**Point defects in crystals that contain zinc: distance to the site's neighbours and change in volume per atom**

Listed here are 16 point defects in crystals that contain zinc together with their distance to the site's neighbours and change in volume per atom, each calculated with r2SCAN in GPAW 26.7.0.

```
crystal     crystal structure                      defect  mean distance to neighbours (Å)  change in volume (%)
KZnF3        cubic perovskite                      25% Ga                             2.06                   3.3
ZnCd3O4                 P-43m  In-doped, cell of 32 atoms                             2.08                   2.0
MgZn2Se3                 P3m1   B-doped, cell of 24 atoms                             2.17                  -2.6
ZnTe              zinc blende  Ge-doped, cell of 32 atoms                             2.44                  -1.3
Zn2SeS                 P6_3mc  Ga-doped, cell of 32 atoms                             2.51                   1.4
ZnCu                CsCl type                    12.5% Li                             2.53                  -0.4
ZnHgTeS                   R3m  Li-doped, cell of 28 atoms                             2.55                  -1.7
ZnAlAsSe                  R3m  Sb-doped, cell of 28 atoms                             2.57                   1.6
ZnCd2S3                  P3m1  As-doped, cell of 24 atoms                             2.58                   0.7
Zn2Cd2TeS3               P3m1                    12.5% In                             2.63                   2.6
Zn2BeS3                  P3m1                      25% In                             2.66                   6.7
HfZn2             cubic Laves  In-doped, cell of 24 atoms                             2.68                   2.1
ZnSnSb2                 I-42d                      25% Ag                             2.69                   1.0
LiZn3                P6_3/mmc                    16.7% Ag                             2.73                   3.7
ZnAg3                P6_3/mmc                      25% Cu                             2.84                  -0.8
MgZn2                P6_3/mmc                      25% Li                             3.02                  -1.4
```

For these crystals, knowing the change in volume per atom gives little indication of the distance to the site's neighbours. MgZn2 with 25% Li shows the largest distance to the site's neighbours, 3.02 Å, whereas KZnF3 with 25% Ga shows the smallest, 2.06 Å.